Crystals that contain cobalt compared by formation energy, volume per atom and net spin moment per atom outside the frozen 4f shells

Below are formation energy, volume per atom and net spin moment per atom outside the frozen 4f shells of 12 crystals that contain cobalt. None of the values is measured. They were computed in VASP 6.6.1 with PBE. The formula determines the mean atomic mass. No calculation was involved.

| crystal | formation energy (eV/atom) | volume per atom (Å³) | net moment per atom, without frozen 4f (μB) | mean atomic mass (u) |
|---|---|---|---|---|
| Pr5Co19B6 (P6/mmm) | −0.23 | 12.61 | 0.5 | 63 |
| Dy2V12Co5 (R-3m) | 0.08 | 14.59 | 0.1 | 65 |
| PrGa3Co10 (Fmm2) | −0.17 | 13.21 | 0.8 | 67 |
| PrErCo17 (R3m) | −0.07 | 12.77 | 1.3 | 69 |
| Tb2Ga3Co14 (R3m) | −0.20 | 13.13 | 0.9 | 71 |
| TbCo3Ni2Ge (P6_3/mmc) | −0.28 | 13.48 | 0.6 | 75 |
| DyCoSi (Pnma) | −0.73 | 16.53 | 0.0 | 83 |
| Tm9Co5Si8 (Immm) | −0.73 | 18.06 | 0.0 | 93 |
| Tm3Ga4Co4 (Immm) | −0.41 | 16.58 | 0.1 | 93 |
| Ho2MgCo2 (Cmmm) | −0.20 | 20.88 | 0.3 | 94 |
| Tb2CoGe3 (P6/mmm) | −0.67 | 19.88 | 0.0 | 99 |
| Tm2TlCo2 (Pmc2_1) | −0.21 | 19.56 | 0.0 | 132 |

Split the table by whether the crystals contain praseodymium. The 3 that do average 0.9 μB in net spin moment per atom outside the frozen 4f shells. The rest average 0.2 μB. Sorting by net spin moment per atom outside the frozen 4f shells roughly reverses the order by volume per atom. The crystals with a larger net spin moment per atom outside the frozen 4f shells mostly show a smaller volume per atom. The trend fails for Ho2MgCo2 and DyCoSi. By net spin moment per atom outside the frozen 4f shells, Ho2MgCo2 is ahead: 0.3 μB against 0.0 μB. By volume per atom, the result is larger for Ho2MgCo2: 20.88 Å³ against 16.53 Å³.